Films that contain titanium: calculated band gap, electron affinity and ionisation energy

We calculated band gap, electron affinity and ionisation energy for 11 films that contain titanium. The method was HSE06, and the program was VASP 6.6.1. Structure relaxation was done separately, with PBEsol.

| crystal | crystal structure | film | band gap (eV) | electron affinity (eV) | ionisation energy (eV) |
|---|---|---|---|---|---|
| Sc2TiSiO7(010) | Cm | 8.7 Å | 5.7 | 1.823 | 7.47 |
| CaTiO3(001) | Pnma | 5.3 Å | 4.6 | 2.417 | 7.05 |
| TiO2(001) | rutile | 5.9 Å | 4.3 | 3.561 | 7.85 |
| Cs2TiCl6(111) | Fm-3m | 11.8 Å | 3.7 | 3.842 | 7.57 |
| BaSrTiO4(100) | I4mm | 9.8 Å | 3.2 | 1.492 | 4.67 |
| BaTiSe3(11-20) | P3m1 | 4.5 Å | 2.5 | 3.035 | 5.58 |
| KTi2AlO6(110) | Amm2 | 6.4 Å | 1.5 | 3.057 | 4.59 |
| TiSnS4(110) | Imma | 12.5 Å | 1.3 | 5.325 | 6.58 |
| TiC(110) | zinc blende | 10.0 Å | 0.9 | 3.052 | 3.98 |
| TiRhAs(110) | – | 8 Å, As at the surface | 0.6 | 3.770 | 4.38 |
| TiPtSi(010) | Pnma | 3.8 Å | 0.2 | 4.334 | 4.56 |

- On the whole, the band gap follows the ionisation energy upward.
- One exception involves TiO2(001) and Sc2TiSiO7(010). Of the two, TiO2(001) has the higher ionisation energy, 7.85 eV to 7.47 eV. Its band gap, at 4.3 eV, is smaller than the 5.7 eV of Sc2TiSiO7(010).
- The mean band gap is 3.9 eV among the 5 crystals that contain oxygen. It is 1.5 eV among the others.